# Densities of states near the Fermi level for a set of crystals that contain tin

The table lists the densities of states near the Fermi level of 13 crystals that contain tin, calculated with optB88-vdW in CP2K 2026.2. Before these calculations, the structures were relaxed with a different method, PBEsol. The column for mean atomic mass is derived from the formula rather than from the calculations.

```json
[
  {"crystal": "Si2GeSn", "structure": "P-6m2", "mean atomic mass (u)": 62, "DOS within 0.2 eV of the Fermi level (states/eV per atom)": 0.1},
  {"crystal": "Si2Ge3Sn", "structure": "P3m1", "mean atomic mass (u)": 65, "DOS within 0.2 eV of the Fermi level (states/eV per atom)": 0.0},
  {"crystal": "HfSnS4", "structure": "Cmmm", "mean atomic mass (u)": 71, "DOS within 0.2 eV of the Fermi level (states/eV per atom)": 0.1},
  {"crystal": "SiGe2Sn", "structure": "R3m", "mean atomic mass (u)": 73, "DOS within 0.2 eV of the Fermi level (states/eV per atom)": 0.0},
  {"crystal": "Ge2Sn5C3", "structure": "P3m1", "mean atomic mass (u)": 77, "DOS within 0.2 eV of the Fermi level (states/eV per atom)": 0.2},
  {"crystal": "ZrHfSnSe6", "structure": "P3m1", "mean atomic mass (u)": 96, "DOS within 0.2 eV of the Fermi level (states/eV per atom)": 0.4},
  {"crystal": "Zr3Sn", "structure": "Pm-3n", "mean atomic mass (u)": 98, "DOS within 0.2 eV of the Fermi level (states/eV per atom)": 1.4},
  {"crystal": "CuAg2Sn", "structure": "Pm", "mean atomic mass (u)": 99, "DOS within 0.2 eV of the Fermi level (states/eV per atom)": 0.3},
  {"crystal": "ScNbSn4", "structure": "I422", "mean atomic mass (u)": 102, "DOS within 0.2 eV of the Fermi level (states/eV per atom)": 0.7},
  {"crystal": "InSn", "structure": "C2/m", "mean atomic mass (u)": 117, "DOS within 0.2 eV of the Fermi level (states/eV per atom)": 0.5},
  {"crystal": "CuAuSn2", "structure": "P-3m1", "mean atomic mass (u)": 124, "DOS within 0.2 eV of the Fermi level (states/eV per atom)": 0.3},
  {"crystal": "AuSn2SbTe5", "structure": "P3m1", "mean atomic mass (u)": 133, "DOS within 0.2 eV of the Fermi level (states/eV per atom)": 0.5},
  {"crystal": "AgAu2Sn", "structure": "Cmcm", "mean atomic mass (u)": 155, "DOS within 0.2 eV of the Fermi level (states/eV per atom)": 0.3}
]
```

On the whole, the mean atomic mass and the density of states near the Fermi level rise together: where the mean atomic mass is higher, the density of states near the Fermi level is mostly higher too. One counterexample is AgAu2Sn, whose mean atomic mass of 155 u is higher than that of Zr3Sn (98 u), although its density of states near the Fermi level, 0.3 states/eV per atom, is lower than the 1.4 states/eV per atom of Zr3Sn.